For 9 sheets that contain phosphorus, the ionisation energy, electron affinity and band gap have been calculated with HSE06@PBE, using GPAW. The results are collected in the table below. The structures used here were relaxed beforehand with PBEsol.

```
crystal  ionisation energy (eV)  electron affinity (eV)  band gap (eV)
B3PN2                      5.06                     2.1           2.96
AlP                        5.85                     2.6           3.21
AlBP2                      5.63                     3.3           2.30
SiP                        6.15                     3.6           2.59
HgPSeS2                    6.49                     3.8           2.66
BP                         5.34                     4.0           1.36
HgPSe2S                    6.30                     4.0           2.32
Al2PBr                     5.15                     4.1           1.02
BiPS3                      6.01                     4.6           1.45
```

At the upper end of the range, AlP reaches a band gap of 3.21 eV. At the lower end stands Al2PBr, with 1.02 eV. Crystals with a larger band gap tend to have a smaller electron affinity, although the relation is not strict. HgPSeS2 and AlBP2 form an exception: the larger band gap belongs to HgPSeS2 (2.66 eV, compared with 2.30 eV), whereas its electron affinity (3.8 eV) is larger than that of AlBP2 (3.3 eV).